For 8 crystals of space group Amm2 that contain phosphorus, the table gives the lattice parameter b, Debye temperature and lattice parameter c as calculated with PBEsol using Quantum ESPRESSO 7.5.

\begin{tabular}{lrrr}
\hline
crystal & b (Å) & elastic Debye temperature (K) & c (Å) \\
\hline
TiPN3 & 5.32 & 618.9 & 8.5051 \\
HfPN3 & 5.49 & 459.5 & 8.7687 \\
ZrPN3 & 5.51 & 537.8 & 8.8694 \\
Al4P3N & 7.38 & 565.9 & 10.3543 \\
Al4AsP3 & 7.81 & 484.7 & 11.0353 \\
Al4As3P & 7.96 & 410.3 & 11.2508 \\
Ga2In2AsP3 & 8.04 & 328.4 & 11.4820 \\
GaIn3P4 & 8.16 & 318.7 & 11.5381 \\
\hline
\end{tabular}

Of the crystals listed, TiPN3 has the highest Debye temperature, at 618.9 K, and GaIn3P4 the lowest, at 318.7 K. A higher Debye temperature mostly goes with a smaller lattice parameter c.

Compared with HfPN3, Al4P3N has the higher Debye temperature (565.9 K against 459.5 K) and still the larger lattice parameter c (10.3543 Å against 8.7687 Å). The series TiPN3 618.9 K, ZrPN3 537.8 K, HfPN3 459.5 K changes a single element down its group, and the Debye temperature decreases throughout.